**Calculated maximum gap near the Fermi level, outward shift of the neighbours and maximum shift of a host atom of point defects in crystals that contain cadmium**

This table gives 11 point defects in crystals that contain cadmium and their maximum gap near the Fermi level, outward shift of the neighbours and maximum shift of a host atom. All values come from PBE calculations run in Quantum ESPRESSO.

```
crystal     crystal structure                                             defect  max. gap near the Fermi level (eV)  mean outward shift of neighbours (Å)  max. shift of a host atom (Å)
CsCdF3       cubic perovskite                       Cd vacancy, cell of 39 atoms                               3.567                                 0.200                          0.200
MgZnCd2Te4                I-4                Mg-on-Zn antisite, cell of 32 atoms                               1.191                                 0.100                          0.102
ZnCdTeSe                  R3m                       Te vacancy, cell of 27 atoms                               1.068                                -0.102                          1.442
MgCdO2                   P3m1                Mg-on-Cd antisite, cell of 36 atoms                               0.981                                -0.193                          0.231
CdTe                 wurtzite                       Te vacancy, cell of 35 atoms                               0.934                                -0.066                          0.996
Cd8TeSe7                   Cm         Cd vacancy (site 3 of 8), cell of 31 atoms                               0.519                                -0.188                          0.407
MgZn3Cd2O6               C222  Cd-on-Zn antisite (site 2 of 2), cell of 24 atoms                               0.488                                 0.170                          0.185
Cd4HgS5                   R3m  Hg-on-Cd antisite (site 4 of 4), cell of 30 atoms                               0.435                                 0.021                          0.023
Zn3CdO4                  P3m1                Zn-on-Cd antisite, cell of 32 atoms                               0.329                                -0.170                          0.230
CdHgTeSe                 Pmm2                       Se vacancy, cell of 31 atoms                               0.310                                -0.088                          2.220
Zn4CdTeS4                 R3m   Te-on-S antisite (site 4 of 4), cell of 30 atoms                               0.223                                 0.215                          0.280
```

These crystals show no clear trend in the maximum gap near the Fermi level with the maximum shift of a host atom. Among these crystals, the maximum gap near the Fermi level is largest for the Cd vacancy in CsCdF3 and smallest for the Te-on-S antisite in Zn4CdTeS4. The values are 3.567 eV and 0.223 eV.